Results for crystals of two elements: shear modulus and elastic constant C33

Below are 12 crystals of two elements with their shear modulus and elastic constant C33. All values come from MEAM calculations run in LAMMPS 22 Jul 2025.

```
crystal  structure  shear modulus (GPa)  C33 (GPa)
Al4Co         R-3m                 40.8      125.6
Ni4Pd         R-3m                 78.5      323.0
NiPd5        P-3m1                 53.9      290.0
Fe4Ni         R-3m                 51.9      283.2
Ni6Pd          R-3                 80.0      341.2
FePd          R-3m                 47.6      203.1
Co3Pd2        R-3m                 94.4      471.6
MnCo7       P4/mmm                 60.2      216.7
Pd4Mo         I4/m                 59.2      262.0
CoNi4         I4/m                 92.5      269.9
Co7Pd3        P3m1                 94.6      420.9
Co3Pd        P-3m1                 85.5      372.9
```

Sorting by shear modulus roughly sorts by elastic constant C33 too: a higher shear modulus mostly goes with a higher elastic constant C33. MnCo7 goes against this tendency. Its shear modulus is higher than that of Fe4Ni (60.2 GPa against 51.9 GPa), yet its elastic constant C33 is lower (216.7 GPa against 283.2 GPa).

CoNi4 and Ni4Pd also go against the trend: CoNi4 has the higher shear modulus (92.5 GPa against 78.5 GPa), yet its elastic constant C33 is lower than that of Ni4Pd (269.9 GPa against 323.0 GPa). The elastic constant C33 is highest for Co3Pd2 and lowest for Al4Co, with values of 471.6 GPa and 125.6 GPa. Among the 8 crystals that contain palladium, the elastic constant C33 averages 335.6 GPa. The other crystals average 223.8 GPa.